I calculated the ionisation energy and band gap of 11 films that contain tin with LDA in CP2K, and the table below lists the results. Before these calculations I relaxed the structures with PBEsol.

| crystal | crystal structure | film | ionisation energy (eV) | band gap (eV) |
|---|---|---|---|---|
| Si4GeSn(010) | Imm2 | 8.0 Å, H-capped | 4.4 | 0.9 |
| SnTe2(001) | Pa-3 | 14.9 Å | 4.5 | 0.2 |
| Si3Ge2Sn(11-20) | P3m1 | 8.1 Å, H-capped | 4.5 | 1.2 |
| GeSn2Te2Se(11-20) | P3m1 | 8.5 Å | 4.9 | 0.6 |
| SiGe3Sn2(11-20) | P3m1 | 4.2 Å, H-capped | 4.9 | 1.8 |
| Ge3SnTe2Se2(010) | Cm | 6.2 Å | 4.9 | 0.5 |
| Ge4SnTe3Se2(010) | Cm | 8.2 Å | 4.9 | 0.6 |
| Si2GeSn(11-20) | P3m1 | 6.1 Å, H-capped | 5.0 | 1.8 |
| Ag3SnP7(010) | P2_1/m | 16.5 Å | 5.3 | 0.2 |
| Sc2SnO5(001) | Cmcm | 10.4 Å | 5.7 | 3.2 |
| HgSnN2(11-20) | P3m1 | 7.1 Å | 5.8 | 0.2 |

I get a mean band gap of 0.5 eV for the 4 crystals that contain tellurium and 1.3 eV for the remaining ones. In this set the ionisation energy does not follow the band gap in any clear way.